The table below lists the Fermi velocity and mean nearest-neighbour distance of 10 crystals that contain silicon, all calculated with r2SCAN in GPAW.

\begin{tabular}{lrrr}
\hline
crystal & structure & mean Fermi velocity (×10⁵ m/s) & mean nearest-neighbour distance (Å) \\
\hline
CaSi & Cmcm & 3.6 & 2.77 \\
ZrHfSi2 & P4/mmm & 4.2 & 2.69 \\
YSi2 & P6/mmm & 7.3 & 2.60 \\
SiSnC2 & Pmm2 & 6.4 & 1.84 \\
WSi & CsCl type & 4.6 & 2.63 \\
CaSi2 & CdI2 type & 6.5 & 2.61 \\
NiPtSi & half-Heusler & 7.1 & 2.41 \\
Nb3Si & Cu3Au type & 3.1 & 2.87 \\
SiGe & rock salt & 14.2 & 2.60 \\
Li2CdSi & P-6m2 & 8.2 & 2.47 \\
\hline
\end{tabular}

There is a general tendency for the mean nearest-neighbour distance to be smaller where the Fermi velocity is higher. SiGe goes against this. Its Fermi velocity is higher than that of SiSnC2 (14.2 ×10⁵ m/s against 6.4 ×10⁵ m/s), yet its mean nearest-neighbour distance is larger (2.60 Å against 1.84 Å). The Fermi velocity ranges from 3.1 ×10⁵ m/s for Nb3Si up to 14.2 ×10⁵ m/s for SiGe. With nearly equal Fermi velocity, 6.4 ×10⁵ m/s for SiSnC2 and 6.5 ×10⁵ m/s for CaSi2, the two crystals still have a clearly different mean nearest-neighbour distance, 1.84 Å and 2.61 Å.